**Density of states near the Fermi level and Fermi velocity of crystals that contain oxygen**

The density of states near the Fermi level and Fermi velocity of 7 crystals that contain oxygen were calculated with LDA, using GPAW, and are collected in the table. The crystal structures had been relaxed beforehand with r2SCAN. The mean atomic mass requires no calculation, since it is fixed by the chemical formula.

| crystal | mean atomic mass (u) | DOS within 0.2 eV of the Fermi level (states/eV per atom) | mean Fermi velocity (×10⁵ m/s) |
|---|---|---|---|
| TlAgO2 (R-3m) | 86.06 | 0.3 | 2.28 |
| AgAuO2 (R-3m) | 84.21 | 0.5 | 3.13 |
| IrO2 (fluorite) | 74.74 | 0.5 | 4.57 |
| PtSnO2 (R-3m) | 86.45 | 0.5 | 3.92 |
| Ag2O (CdI2 type) | 77.25 | 0.6 | 3.96 |
| ZnPdO2 (R-3m) | 50.95 | 0.7 | 3.75 |
| CdCoO2 (P4/mmm) | 50.84 | 1.2 | 1.01 |

The lowest Fermi velocity in the table is that of CdCoO2 (1.01 ×10⁵ m/s), and the highest Fermi velocity is that of IrO2 (4.57 ×10⁵ m/s). Sorting the crystals by density of states near the Fermi level does not produce any clear ordering in Fermi velocity.